Calculated elastic constant C11 and elastic constant C13 for crystals of four elements

Let's start with the table. It holds the elastic constant C11 and elastic constant C13 of 15 crystals of four elements, all computed with MACE-MPA-0+D3(BJ) in MACE.

```
crystal      structure  C11 (GPa)  C13 (GPa)
Cs2Zn3SeN2      P6/mmm       60.9      −0.58
ScGaIn2Sb4        P3m1       61.7      34.24
CdHgSeS           P3m1       63.6      36.90
Zn3Cd2HgSe6       P3m1       74.3      37.41
CaMgPCl            R3m       89.8      23.23
Ga2In3As3P2        R3m      105.4      38.09
Ga4SbAsP2        P-42m      107.4      57.04
Cs2MgS2O6         R-3m      109.1      25.97
Al2Ga3As4P         R3m      141.2      48.62
LaGaB2O6            R3      186.0      70.77
Y2GaInO6            R3      262.3     108.98
Li2TaAsO6          R-3      306.0     124.24
Al4GaInN6         P3m1      310.2      86.54
ScAlInN3          P3m1      400.5     115.40
Sc2Al2InN5         R3m      416.8     101.75
```

The elastic constant C13 is highest for Li2TaAsO6 (124.24 GPa) and lowest for Cs2Zn3SeN2 (−0.58 GPa). As a rough pattern, crystals with a higher elastic constant C11 also tend to have a higher elastic constant C13, though not every pair follows it. Not every pair fits. For Cs2MgS2O6 the elastic constant C11 is 109.1 GPa and for Zn3Cd2HgSe6 it is 74.3 GPa, so Cs2MgS2O6 is ahead there. Its elastic constant C13, however, is lower: 25.97 GPa for Cs2MgS2O6, 37.41 GPa for Zn3Cd2HgSe6. Averaged over the 3 crystals that contain selenium, the elastic constant C13 is 24.58 GPa. Over the remaining crystals it is 69.57 GPa.

Keep in mind that a calculation of this kind cannot show whether each of these crystals can actually be made. Some of them exist only on paper.